Crystals that contain gallium: minimum direct gaps

Calculations with optB88-vdW in CP2K 2026.2 give the minimum direct gaps shown here. The set holds 18 crystals that contain gallium. Each crystal structure was first relaxed with PBE, then used in these calculations. Mean atomic mass needs no calculation. The formula alone gives it.

\begin{tabular}{lrrr}
\hline
crystal & structure & minimum direct gap (eV) & mean atomic mass (u) \\
\hline
AlGaB2N4 & P3m1 & 3.709 & 21.8 \\
Al4GaBN6 & P3m1 & 3.495 & 22.7 \\
Al2GaBN4 & Pm & 3.666 & 23.8 \\
Sc2AlGaN4 & Pmm2 & 1.834 & 30.3 \\
ScAlGaN3 & C2/c & 2.273 & 30.6 \\
ScGaO3 & Pnma & 4.052 & 32.5 \\
VGaC2 & P6\_3mc & 0.742 & 36.2 \\
Al2Ga3InN6 & Cm & 1.684 & 38.5 \\
YScGaN3 & C2/c & 0.957 & 40.9 \\
Y2AlGaN4 & Pmm2 & 1.237 & 41.3 \\
K3GaP2 & C2/c & 1.327 & 41.5 \\
ScAlGaInS6 & R3 & 1.726 & 44.9 \\
ScGaInN3 & C2/c & 1.540 & 45.3 \\
AlGaIn2N4 & P3m1 & 0.534 & 47.8 \\
Al4GaSbAs4 & R3m & 0.162 & 59.9 \\
GaInP2 & Pmn2\_1 & 0.669 & 61.6 \\
AlGa4As5 & R3m & 0.262 & 68.0 \\
Ga2In4AsP5 & Pm & 0.186 & 69.0 \\
\hline
\end{tabular}

Minimum direct gap spans from 0.162 eV for Al4GaSbAs4 to 4.052 eV for ScGaO3. So ScGaO3 has the largest minimum direct gap and Al4GaSbAs4 the smallest minimum direct gap. There is a tendency here. Crystals with a higher mean atomic mass mostly show a smaller minimum direct gap.

Take ScAlGaInS6 and VGaC2. ScAlGaInS6 has the higher mean atomic mass, 44.9 u against 36.2 u. But its minimum direct gap is larger, 1.726 eV against 0.742 eV. Look also at ScGaO3 and Al4GaBN6. With 32.5 u, ScGaO3 has the higher mean atomic mass of the two, while Al4GaBN6 has 22.7 u. In minimum direct gap, though, ScGaO3 comes out larger, with 4.052 eV against 3.495 eV for Al4GaBN6. These results say nothing about whether the crystals can all be made. Some are known only on paper.